### Point defects in crystals that contain germanium: computed substitution energy and distance to the site's neighbours

We calculate the substitution energy and distance to the site's neighbours of 10 point defects in crystals that contain germanium with rev-vdW-DF2, using Quantum ESPRESSO 7.5, and collect the results in the table below.

| crystal | crystal structure | defect | substitution energy (eV) | mean distance to neighbours (Å) |
|---|---|---|---|---|
| GaGe2SbTe5 | P3m1 | Mg-doped, cell of 36 atoms | −1.1 | 2.9484 |
| ScGe2SbTe5 | P3m1 | Bi-doped, cell of 36 atoms | 0.5 | 3.1333 |
| GeSb4Te7 | P-3m1 | Bi-doped, cell of 36 atoms | 0.9 | 3.0803 |
| Sc2Ge2Te5 | P-3m1 | As-doped, cell of 36 atoms | 0.5 | 2.7577 |
| Ge2As2Te5 | P-3m1 | Al-doped, cell of 36 atoms | −0.4 | 2.8887 |
| Ge2Sb2Te5 | P-3m1 | I-doped, cell of 36 atoms | 0.0 | 3.1490 |
| Sc2Ge2S5 | P-3m1 | Br-doped, cell of 36 atoms | 1.2 | 2.9288 |
| GeSb2Te2Se2 | R3m | Cd-doped, cell of 28 atoms | −0.5 | 2.8738 |
| GeSb2S4 | R3m | Pb-doped, cell of 28 atoms | −0.5 | 2.8998 |
| GeBi2Te4 | R-3m | Br-doped, cell of 28 atoms | −0.3 | 3.1971 |

Comparing the substitution energy with the distance to the site's neighbours, we see no consistent pattern. The largest value of the distance to the site's neighbours belongs to Br-doped GeBi2Te4 (3.1971 Å) and the smallest to As-doped Sc2Ge2Te5 (2.7577 Å). The defects are neutral, and their energies refer to atoms exchanged with the pure elements.